**On the change in volume per atom and distance to the site's neighbours of magnesium-doped crystals**

The change in volume per atom and distance to the site's neighbours of 8 magnesium-doped crystals were calculated with MACE-MPA-0+D3(BJ) by means of MACE. The values are reported in the table below.

```
crystal      crystal structure                      defect  change in volume (%)  mean distance to neighbours (Å)
Al2In2Sb3As               Pmm2  Mg-doped, cell of 32 atoms                 -0.30                            2.689
CsKScAgCl6               F-43m  Mg-doped, cell of 40 atoms                 -1.70                            2.541
Sb2SeSI2                Pmn2_1  Mg-doped, cell of 24 atoms                 -1.05                            2.616
AlGaBi2O6                   R3  Mg-doped, cell of 40 atoms                 -2.31                            2.229
YSc4N5                    C2/m  Mg-doped, cell of 30 atoms                  0.15                            2.323
GaAlN2                    P3m1  Mg-doped, cell of 32 atoms                  1.02                            2.022
Al7As5P2                   R3m  Mg-doped, cell of 56 atoms                  0.77                            2.551
GaBP2                     P3m1  Mg-doped, cell of 36 atoms                 -0.01                            2.374
```

No clear relation between the change in volume per atom and the distance to the site's neighbours can be discerned in this table. Averaged over the 3 crystals that contain gallium, the distance to the site's neighbours amounts to 2.208 Å. For the rest of the table the corresponding mean is 2.544 Å.